# Calculated mean nearest-neighbour distance and Poisson's ratio of crystals of space group P4mm

Here you find 12 crystals of space group P4mm with their mean nearest-neighbour distance and Poisson's ratio, all calculated with PET-MAD-S 1.6 using UPET 0.3.1.

| crystal | mean nearest-neighbour distance (Å) | Poisson's ratio |
|---|---|---|
| NaSr2SiBr | 3.00 | 0.246 |
| Cs2Na2PBr | 3.16 | 0.251 |
| W2SO5 | 1.87 | 0.248 |
| W2Si3Ge | 2.60 | 0.163 |
| Rb2Na2PBr | 3.08 | 0.268 |
| Zr2Nb2CN | 2.20 | 0.282 |
| Th2BrN2Cl | 2.65 | 0.237 |
| K2Na2PBr | 2.99 | 0.277 |
| MgZrInRu | 2.82 | 0.264 |
| La2Pd3IrSi4 | 2.61 | 0.337 |
| NaSr2SiCl | 2.96 | 0.254 |
| Ti3Nb2Al11 | 2.76 | 0.239 |

I find no clear connection between mean nearest-neighbour distance and Poisson's ratio among these crystals. A similar mean nearest-neighbour distance does not guarantee a similar Poisson's ratio. For W2Si3Ge I get 2.60 Å and 0.163, for La2Pd3IrSi4 2.61 Å and 0.337. Moving one element down its group gives K2Na2PBr 0.277, Rb2Na2PBr 0.268, Cs2Na2PBr 0.251. The Poisson's ratio decreases throughout.